Below are 9 crystals of two elements. For each, the maximum zone-centre phonon frequency without LO shift, Poisson's ratio and density of states near the Fermi level are given. The values come from PBEsol calculations in Quantum ESPRESSO.

| crystal | structure | max. phonon at Γ, no LO shift (cm⁻¹) | Poisson's ratio | DOS within 0.2 eV of the Fermi level (states/eV per atom) |
|---|---|---|---|---|
| TaPd3 | Cu3Au type | 208.2 | 0.3832 | 1.6 |
| VMo | Cmmm | 286.1 | 0.3450 | 0.8 |
| BaPd2 | cubic Laves | 200.9 | 0.3421 | 0.3 |
| Hf3Ge | Pm-3n | 219.2 | 0.3232 | 1.1 |
| GePb | zinc blende | 178.5 | 0.3139 | 0.2 |
| PtRu | P4/mmm | 212.5 | 0.2747 | 1.3 |
| YBi | rock salt | 147.1 | 0.2615 | 0.2 |
| TiS | WC type | 388.0 | 0.2114 | 0.2 |
| LaB6 | Pm-3m | 1286.8 | 0.2025 | 0.1 |

TaPd3 has the highest Poisson's ratio in the table, 0.3832. LaB6 has the lowest Poisson's ratio, 0.2025. As a rule, the Poisson's ratio is higher where the density of states near the Fermi level is higher. The rule is not strict. An exception: PtRu has a higher density of states near the Fermi level than BaPd2 (1.3 states/eV per atom against 0.3 states/eV per atom). Its Poisson's ratio is lower all the same (0.2747 against 0.3421).